A computational survey of surface energy and work function in films that contain phosphorus

Using VASP 6.6.1 at the r2SCAN level, I obtained the surface energy and work function for 9 films that contain phosphorus, as tabulated below.

| crystal | crystal structure | film | surface energy (J/m²) | work function (eV) |
|---|---|---|---|---|
| Ba2Sr2P2O(100) | I4/mmm | 7.2 Å | 0.906 | 2.5 |
| Na3P(10-10) | P6_3/mmc | 8.5 Å | 0.856 | 3.0 |
| NbP2(100) | C2/m | 7.7 Å | 2.268 | 3.8 |
| TaNbP2(010) | Imm2 | 5.0 Å | 2.878 | 4.7 |
| CuP2(110) | P2_1/c | 7.1 Å | 0.801 | 4.7 |
| Ru2P(111) | antifluorite | 12.7 Å | 1.897 | 4.7 |
| RhP2(100) | P2_1/c | 5.3 Å | 1.234 | 5.1 |
| RuP3(001) | P-1 | 18.1 Å | 1.886 | 5.2 |
| AlP(11-20) | NiAs type | 10.7 Å | 0.961 | 5.7 |

AlP(11-20) shows the largest work function in the table, 5.7 eV, while Ba2Sr2P2O(100) shows the smallest, 2.5 eV. The surface energy does not follow the work function in any clear way here.